# Table of lattice parameter a and band gap for crystals of space group Pmm2 that contain oxygen

We calculated the lattice parameter a and band gap of 14 crystals of space group Pmm2 that contain oxygen with PBEsol, using SIESTA, and the results are given below.

\begin{tabular}{lrr}
\hline
crystal & a (Å) & band gap (eV) \\
\hline
LiNb2AlO6 & 2.99 & 0.00 \\
GaTlSeO & 3.10 & 0.00 \\
ZrHf2TiO8 & 3.53 & 2.29 \\
Hf2TiVO8 & 3.84 & 0.00 \\
TaFePb2O6 & 3.94 & 0.00 \\
KNaNb2O6 & 3.95 & 1.73 \\
Sr2TaBiO6 & 3.98 & 1.75 \\
K2TaNbO6 & 3.98 & 1.66 \\
Ba2TiSnO6 & 4.07 & 1.70 \\
SrZr2SnO6 & 4.08 & 2.91 \\
Ba2LaNbO6 & 4.09 & 2.40 \\
SrZr2PbO6 & 4.11 & 3.23 \\
BaSn2PbO6 & 4.15 & 0.52 \\
BaSrZr2O6 & 4.15 & 3.13 \\
\hline
\end{tabular}

With almost equal lattice parameter a (3.94 Å for TaFePb2O6, 3.98 Å for K2TaNbO6), the two differed clearly in band gap, at 0.00 eV and 1.66 eV. Crystals with a larger lattice parameter a mostly had a larger band gap as well. This did not hold for BaSn2PbO6 and ZrHf2TiO8. BaSn2PbO6 had a larger lattice parameter a (4.15 Å, against 3.53 Å for ZrHf2TiO8), and yet its band gap was smaller: 0.52 eV against 2.29 eV. Taken as a group, the 4 crystals that contain barium averaged 4.12 Å in lattice parameter a, the remaining ones 3.75 Å.

These results did not establish that all the crystals can be made, and some of them exist only on paper.